For 20 point defects in crystals that contain titanium, the gap between filled and empty levels and maximum atomic spin moment listed here were calculated with PBE, using VASP.

```
crystal      crystal structure                                            defect  gap between filled and empty levels (eV)  max. spin moment of an atom (μB)
TiSiC2                    P3m1                         N-doped, cell of 48 atoms                                      0.00                               0.1
BaTiAl2O6                  R-3                        Ni-doped, cell of 40 atoms                                      0.00                               0.7
TiSi2O6                   C222                        Bi-doped, cell of 36 atoms                                      0.43                               0.2
Ti2InFe4As                R-3m                        Pb-doped, cell of 32 atoms                                      0.00                               0.2
TiSiO4                      C2  6.25% N, +0.5% biaxial strain in the (110) plane                                      0.49                               0.5
Ba2HfTiO6                 Amm2                         N-doped, cell of 40 atoms                                      0.77                               0.5
TiO2                    P2_1/c                                            25% Nb                                      0.00                               0.3
BaSrTi2O6               P4/mmm                      Ti vacancy, cell of 29 atoms                                      0.00                               0.5
HfTiGe2O8                 Cmmm                         V-doped, cell of 24 atoms                                      0.58                               0.9
Ba4Ti2PtO10               Cmce                 Li interstitial, cell of 35 atoms                                      0.51                               0.5
Ti2Br3Cl3                    –                 Sn-doped, sheet, cell of 32 atoms                                      0.00                               0.9
ZrHfTi2O8                   Pm                         P-doped, cell of 24 atoms                                      0.96                               0.3
TiWBi2O8                    C2        Bi vacancy (site 1 of 2), cell of 23 atoms                                      0.47                               0.4
HfTiO4                      Cm        O vacancy (next to 3 Ti), cell of 35 atoms                                      0.21                               0.3
Ti2CoNiO6                   R3                        Fe-doped, cell of 40 atoms                                      0.00                               3.7
Sr3Ti2O7                I4/mmm                      Ti vacancy, cell of 23 atoms                                      0.00                               0.6
TiZnO3                     R-3                        Bi-doped, cell of 40 atoms                                      0.09                               0.1
Li2TiCoO4                 C2/m                                          8.33% Ni                                      0.00                               2.5
SrTi2PbO6                 P4mm                                          12.5% Bi                                      0.15                               0.2
Hf2TiVO8                    Pm         O vacancy (site 6 of 8), cell of 23 atoms                                      0.25                               1.2
```

On average, the gap between filled and empty levels is 0.55 eV for the 5 crystals that contain hafnium, against 0.14 eV for the rest. Here the gap between filled and empty levels and the maximum atomic spin moment appear to vary independently of each other.